### Elastic constant C33, Debye temperature, minimum optical phonon frequency and elastic constant C44 of crystals of space group P4/nmm

Listed below are 17 crystals of space group P4/nmm with their elastic constant C33, Debye temperature, minimum optical phonon frequency and elastic constant C44, all calculated in the unnamed plane-wave code with PBEsol.

```
crystal	C33 (GPa)	elastic Debye temperature (K)	min. optical phonon at Γ (cm⁻¹)	C44 (GPa)
CaLiBi	45.5	237.10	56.76	26.76
CaMgBiF	66.5	238.29	65.12	21.26
ThSb2	108.3	203.91	48.13	22.96
ThSbTe	124.4	210.62	52.51	35.20
ThSbSe	155.1	234.37	56.08	38.26
ThSeO	167.2	328.17	91.17	70.62
ThAl2Au2	170.1	260.89	56.94	65.56
ZrCoGe2	189.8	438.67	100.01	105.20
ZrNiGe2	191.7	419.29	99.59	100.13
ZrPtGe2	208.5	352.34	77.99	87.15
ThNi2P2	277.8	398.86	43.72	102.47
TiTa2N	332.7	333.53	70.93	68.95
TaRuGe	418.7	317.37	95.63	48.69
TaSiP	432.8	475.69	96.38	79.85
WSiGe	441.1	530.12	124.87	182.06
ZrCoBC	442.0	669.31	120.77	113.97
ZrVN	444.9	641.64	175.51	126.83
```

ZrVN has the highest minimum optical phonon frequency in the table (175.51 cm⁻¹). The lowest belongs to ThNi2P2 (43.72 cm⁻¹). As a rule, the Debye temperature is higher where the minimum optical phonon frequency is higher, with some exceptions. One exception is CaMgBiF. It has a higher minimum optical phonon frequency than ThNi2P2, 65.12 cm⁻¹ against 43.72 cm⁻¹, but a lower Debye temperature, 238.29 K against 398.86 K.